Computed effective hole mass and density for crystals that contain magnesium

Using SIESTA at the WC level, the effective hole mass and density were worked out for 6 crystals that contain magnesium, as the table shows. Unlike the other columns, the mean atomic mass required no calculation beyond the formula.

| crystal | structure | mean atomic mass (u) | hole mass (mₑ) | density (g/cm³) |
|---|---|---|---|---|
| MgHgO2 | R-3m | 64.22 | 1.3 | 7.95 |
| Mg2Cd3Te5 | R3m | 102.38 | 0.3 | 4.97 |
| Mg3Zn3Cd2O8 | Cm | 38.87 | 0.8 | 4.96 |
| MgCd2SeS2 | I-4m2 | 65.37 | 0.4 | 4.28 |
| Mg2ZrO4 | spinel | 29.12 | 1.8 | 4.16 |
| MgZnCdS3 | P3m1 | 49.71 | 0.4 | 3.67 |

At one end of the range was Mg2ZrO4, with an effective hole mass of 1.8 mₑ. At the other was Mg2Cd3Te5, with 0.3 mₑ. The effective hole mass and the mean atomic mass tended to move in opposite directions in this table. One exception was MgHgO2 compared with Mg3Zn3Cd2O8. Its effective hole mass was larger, at 1.3 mₑ versus 0.8 mₑ, but its mean atomic mass, at 64.22 u, was higher than the 38.87 u of Mg3Zn3Cd2O8. For the 3 crystals that contain oxygen, the average effective hole mass was 1.3 mₑ. The remaining crystals averaged 0.4 mₑ.

Calculations of this kind did not show whether all of these crystals could actually be made, and some of them existed only on paper.